Below are formation energy, mean nearest-neighbour distance and density for 9 crystals of space group C2/m. The values come from PBE calculations run in CP2K. Unlike the other columns, the mean atomic mass needs no calculation. The formula fixes it.

| crystal | mean atomic mass (u) | formation energy (eV/atom) | mean nearest-neighbour distance (Å) | density (g/cm³) |
|---|---|---|---|---|
| FeCoW4B4 | 89.34 | -0.435 | 2.10 | 14.40 |
| YScN2 | 40.47 | -1.830 | 2.30 | 5.09 |
| SrHfC4 | 52.36 | -0.037 | 1.70 | 6.21 |
| HfTiSi4 | 56.45 | -0.568 | 2.52 | 6.07 |
| CrMo3N2 | 61.31 | -0.281 | 2.04 | 8.73 |
| Mn2SeS | 55.23 | -0.637 | 2.60 | 5.01 |
| Cd5SeS4 | 76.93 | -0.513 | 2.73 | 5.87 |
| Al2O3 | 20.39 | -2.991 | 1.80 | 3.52 |
| VW2Si6 | 65.24 | -0.334 | 2.56 | 8.08 |

- Sorting by formation energy brings out a trend. A higher formation energy generally means a higher density.
- SrHfC4 and FeCoW4B4 go against this. SrHfC4 has the higher formation energy (-0.037 eV/atom against -0.435 eV/atom), yet its density is lower: 6.21 g/cm³ against 14.40 g/cm³.
- SrHfC4 has the highest formation energy in the table, -0.037 eV/atom. Al2O3 has the lowest, -2.991 eV/atom.